**Table of crystals of space group Cm with computed volume per atom and density**

We computed volume per atom and density with PBE in GPAW 26.7.0 for 13 crystals of space group Cm, and the table gives the results. The mean atomic mass simply comes from the formula and is not an output of the calculations.

| crystal | mean atomic mass (u) | volume per atom (Å³) | density (g/cm³) |
|---|---|---|---|
| Bi3As | 175.47 | 32.896 | 8.857 |
| Pb6TeSe3S2 | 139.32 | 30.994 | 7.464 |
| Ge2Bi2Te4S | 122.85 | 32.097 | 6.356 |
| AlGaIn3Sb5 | 105.00 | 33.510 | 5.203 |
| Cs2Cu2I3Cl3 | 88.00 | 36.218 | 4.035 |
| TaW2Si5Ge | 84.63 | 14.333 | 9.805 |
| Ag2As2Te2SeS3 | 79.59 | 28.932 | 4.568 |
| Sn4TeSe2S5 | 76.72 | 26.581 | 4.793 |
| SiGe7 | 67.06 | 23.440 | 4.751 |
| ZrSiGe2 | 66.14 | 20.292 | 5.412 |
| Hf2TiSi3C6 | 46.76 | 12.853 | 6.042 |
| Hf2Si2SO7 | 46.43 | 12.618 | 6.111 |
| Si8Ge3C3 | 34.19 | 16.682 | 3.403 |

Looking at the volume per atom, Cs2Cu2I3Cl3 sits at the top with 36.218 Å³, while Hf2Si2SO7 is at the bottom with 12.618 Å³. The mean atomic mass and the volume per atom tend to go up together: where the mean atomic mass is higher, the volume per atom is mostly larger as well. The tendency does not hold for Pb6TeSe3S2 and Cs2Cu2I3Cl3. The mean atomic mass is 139.32 u for Pb6TeSe3S2 and 88.00 u for Cs2Cu2I3Cl3, while the volume per atom is 30.994 Å³ and 36.218 Å³ respectively, so the volume per atom of Pb6TeSe3S2 is smaller. Averaged over the 6 crystals that contain silicon, the volume per atom is 16.703 Å³, compared with 31.604 Å³ for the rest.

The volumes here come from PBE, which usually makes them slightly larger than measured and the densities slightly too low.